Volume per atom, Debye temperature and density of crystals of space group P-6m2

We calculated the volume per atom, Debye temperature and density of 17 crystals of space group P-6m2 with PET-OMAD-S, using UPET 0.3.1. The results are collected in the table.

| crystal | volume per atom (Å³) | elastic Debye temperature (K) | density (g/cm³) |
|---|---|---|---|
| Sn2SbBr | 30.84 | 139 | 5.911 |
| Na8Mg3InPb4 | 28.82 | 188 | 4.323 |
| KIn6Cu4 | 20.23 | 224 | 7.329 |
| Zr4AlGe | 19.39 | 357 | 6.632 |
| Cu3AuSn4 | 19.26 | 235 | 9.295 |
| InAg3Au3Sn | 18.07 | 159 | 13.191 |
| Mg2AlGaAu4 | 17.70 | 243 | 10.943 |
| TiMoSi2 | 14.59 | 466 | 5.689 |
| TiNbIr6 | 14.35 | 407 | 18.717 |
| NiRu3 | 12.72 | 495 | 11.813 |
| Mo2AsN | 12.62 | 519 | 9.239 |
| Zr2HfN3 | 11.60 | 571 | 9.615 |
| ZrHf2MoN4 | 11.37 | 505 | 10.953 |
| NiCu3 | 11.03 | 385 | 9.387 |
| ZrTaNb2N4 | 10.74 | 595 | 9.937 |
| Ta2MoN3 | 10.39 | 562 | 13.318 |
| HfTi2NbN4 | 10.10 | 620 | 8.696 |

- The Debye temperature ranged from 139 K for Sn2SbBr to 620 K for HfTi2NbN4.
- Crystals with a larger volume per atom mostly had a lower Debye temperature, though not in every case.
- An exception to this was found in NiRu3 compared with NiCu3: 12.72 Å³ against 11.03 Å³ for the volume per atom, which is larger for NiRu3, but 495 K against 385 K for the Debye temperature, which is higher for NiRu3.
- Likewise, KIn6Cu4 had a larger volume per atom than InAg3Au3Sn, 20.23 Å³ as opposed to 18.07 Å³, while the Debye temperature of KIn6Cu4 was higher than that of InAg3Au3Sn, 224 K as opposed to 159 K.
- The 6 crystals that contain nitrogen had a mean Debye temperature of 562 K, the others one of 300 K.